Crystals of space group R3m that contain fluorine: volume per atom and band gap

For a first look at crystals of space group R3m that contain fluorine, the table shows the volume per atom and band gap of 9 of them, as calculated with PBEsol in Quantum ESPRESSO.

```
crystal,volume per atom (Å³),band gap (eV)
CaZrO2F2,12.177,4.2
Hg2AsF,24.323,0.0
LiCd5O3F5,14.895,0.8
LiHg5O3F5,15.934,0.0
LiZn5O3F5,11.351,1.9
SrCaNF,16.737,1.8
BaCaI2F2,28.879,3.4
BaSrNF,20.428,1.5
Ca2BrF3,17.476,4.6
```

Look at the series LiZn5O3F5 1.9 eV, LiCd5O3F5 0.8 eV, LiHg5O3F5 0.0 eV. Only one element is swapped, each time for the next one down its group, and the band gap goes down every time. For this set of crystals, there is no clear link between the volume per atom and the band gap.